Ionisation energy and band gap of single layers

The table lists the ionisation energy and band gap of 8 single layers, calculated with HSE06 in the unnamed code. Structure relaxation had been done beforehand with rVV10.

| crystal | ionisation energy (eV) | band gap (eV) |
|---|---|---|
| PdPtTe4O10 | 5.11 | 1.58 |
| HfTiGe2Te8 | 5.14 | 1.15 |
| GeSnSb4Se8 | 5.65 | 0.81 |
| SnO | 5.98 | 3.40 |
| Sc2TeSe2 | 6.25 | 1.85 |
| Sc2Ge2Se5 | 6.38 | 1.42 |
| BN | 6.62 | 5.66 |
| PbBr2 | 7.75 | 3.75 |

In general, the ionisation energy increases with the band gap, though not in every case. PdPtTe4O10 and GeSnSb4Se8 go against this. PdPtTe4O10 has the larger band gap (1.58 eV against 0.81 eV), yet its ionisation energy, 5.11 eV, is lower than that of GeSnSb4Se8, 5.65 eV. Crystals that contain germanium, 3 in number, average 1.13 eV in band gap, compared with 3.25 eV for the rest.